### Volume per atom and Debye temperature of crystals that contain germanium

For 18 crystals that contain germanium, the table gives the volume per atom and Debye temperature that PET-OMAD-S calculations in UPET yield.

```
crystal              volume per atom (Å³)  elastic Debye temperature (K)
Mg8GeSn3 (Pm-3m)                     24.5                            303
WMoSi2Ge2 (Cm)                       14.1                            536
W2Si3Ge (Cm)                         13.8                            535
Si3GeC2 (C222_1)                     13.2                            758
GePb3Se4 (Pm-3m)                     26.9                            193
Si3GeC4 (P-43m)                      10.7                            959
Zr2WMoSi4Ge4 (Pmm2)                  15.4                            453
TiTaSi3Ge (C2)                       14.5                            526
SiGe (rock salt)                     17.3                            366
MoGeO4 (I-4m2)                       11.8                            419
Si7Ge3 (Imm2)                        20.7                            454
NbSiGeC (P3m1)                       16.1                            406
GeSnTe2 (P4/mmm)                     28.3                            215
GeSn2Pb (Pm)                         33.2                            162
La2CdGe (Amm2)                       28.3                            172
CaMgGe2O6 (R-3)                      12.3                            571
Hf2Ge (I4/mcm)                       18.8                            298
ZnCuAgGeS4 (I-4)                     19.5                            295
```

As a rule, the volume per atom is smaller where the Debye temperature is higher. The tendency does not hold for WMoSi2Ge2 and MoGeO4. Although WMoSi2Ge2 has a higher Debye temperature (536 K against 419 K), its volume per atom is larger than that of MoGeO4 (14.1 Å³ against 11.8 Å³). Another exception comes from Si7Ge3 and SiGe. The Debye temperature of Si7Ge3 is higher (454 K versus 366 K), yet Si7Ge3 has a larger volume per atom than SiGe, with 20.7 Å³ compared with 17.3 Å³. The lowest Debye temperature belongs to GeSn2Pb (162 K), the highest Debye temperature to Si3GeC4 (959 K).